For 14 point defects in crystals that contain gold, distance to the site's neighbours and change in volume per atom were calculated with PBE, using the unnamed plane-wave code. The table gives the results.

| crystal | crystal structure | defect | mean distance to neighbours (Å) | change in volume (%) |
|---|---|---|---|---|
| La2Au5Pd5 | P-3m1 | Y-doped, cell of 36 atoms | 3.4730 | -0.8 |
| NaAu2 | cubic Laves | Cd-doped, cell of 24 atoms | 3.3145 | -0.6 |
| YAuGe | P6_3mc | Zr-doped, cell of 24 atoms | 3.2018 | -1.4 |
| Zr3HfIn6Au6 | I-42m | 16.7% Sn | 3.1150 | 0.2 |
| Cd8Au5 | I-43m | Zn-doped, cell of 26 atoms | 3.0867 | -0.2 |
| Cu8Ag3AuSn4 | Cm | Cd-doped, cell of 32 atoms | 2.9281 | 1.0 |
| CuAgAu3Sn3 | Pm | 8.33% Cd | 2.9102 | 0.6 |
| ScAuSn | half-Heusler | 6.25% Y | 2.8986 | 0.7 |
| Au | fcc | Cu-doped, cell of 27 atoms | 2.8860 | -1.1 |
| Au3Pt5 | I4/mmm | Ag-doped, cell of 32 atoms | 2.8469 | -0.1 |
| Cu3AuSn4 | P2/m | In-doped, cell of 32 atoms | 2.7995 | -0.2 |
| AuGe2SbTe5 | P3m1 | As-doped, cell of 36 atoms | 2.7934 | -0.8 |
| LiAuO | I4/mmm | 8.33% Pb | 2.6377 | 5.3 |
| AuBr | Fddd | S-doped, +2% biaxial strain in the (110) plane, cell of 32 atoms | 2.2402 | -1.1 |

No clear link between distance to the site's neighbours and change in volume per atom appears here.